### Crystals that contain rubidium and their band gap on the k-point mesh, volume per atom and maximum atomic spin moment

The band gap on the k-point mesh, volume per atom and maximum atomic spin moment shown here for 12 crystals that contain rubidium were obtained by calculation, with PBE+U as the method and VASP as the program. Zero stands for any gap under 0.1 eV.

```
crystal	structure	gap on the k-point mesh (eV)	volume per atom (Å³)	max. spin moment of an atom (μB)
Cs2Rb4Mn2O5	C2/m	0.59	25.9	4.42
RbGd2Ag3Te5	Cmcm	0.96	31.7	6.89
RbKCo2O4	P-1	1.45	18.0	2.87
Rb2NiCuF6	Fm-3m	0.00	14.2	1.80
RbNiRe2O8	P-3	0.00	18.0	1.72
Rb2VTlO4	P2_1/m	3.38	21.6	0.00
RbNiPbO4	Pnma	0.64	17.7	1.98
RbVO2F2	Pnma	3.56	19.9	0.00
CsRbCrF6	Cmcm	1.94	18.5	2.01
RbNiF3	P6_3/mmc	5.64	14.7	1.83
Rb4EuCl6	R-3c	2.54	35.7	6.74
Rb2MnCrF10	Pmc2_1	1.92	16.8	2.95
```

In this set, the maximum atomic spin moment does not follow the band gap on the k-point mesh in any recognisable way.